**Calculated values of formation energy and net spin moment per atom for a set of crystals of space group Pmm2 that contain cobalt**

We ran PBE calculations in VASP 6.6.1 for 10 crystals of space group Pmm2 that contain cobalt, and the table shows the resulting formation energy and net spin moment per atom.

| crystal | formation energy (eV/atom) | net moment per atom (μB) |
|---|---|---|
| MnFe2Co7Pt2 | −0.0551 | 1.7 |
| Mn2FeCo3Ni6 | −0.0482 | 1.4 |
| MnFe2CoNi8 | −0.0883 | 1.3 |
| MnFe2CoPd8 | −0.1120 | 1.2 |
| MnFe2CoPt8 | −0.2397 | 1.2 |
| Fe3Co3P4 | −0.4505 | 0.4 |
| TaNbAl4Co6 | −0.4329 | 0.3 |
| TaNb2Co8Ni | −0.2090 | 0.3 |
| TiTaAl4Co6 | −0.5136 | 0.2 |
| Co5Ru3Si2Ge2 | −0.1313 | 0.1 |

On the whole, net spin moment per atom and formation energy rise together here: a larger net spin moment per atom usually comes with a higher formation energy. An example that goes the other way: the net spin moment per atom of Fe3Co3P4 (0.4 μB) is larger than that of Co5Ru3Si2Ge2 (0.1 μB), and still Fe3Co3P4 has a lower formation energy, −0.4505 eV/atom compared with −0.1313 eV/atom. Grouping the rows helps here: the crystals that contain manganese, 5 in all, have a mean formation energy of −0.1087 eV/atom, and the others have a mean of −0.3475 eV/atom. In the series MnFe2CoNi8 −0.0883 eV/atom, MnFe2CoPd8 −0.1120 eV/atom, MnFe2CoPt8 −0.2397 eV/atom, only one element changes, moving down its group, and the formation energy falls at each step. Of all entries, TiTaAl4Co6 has the lowest formation energy and Mn2FeCo3Ni6 the highest, at −0.5136 eV/atom and −0.0482 eV/atom respectively.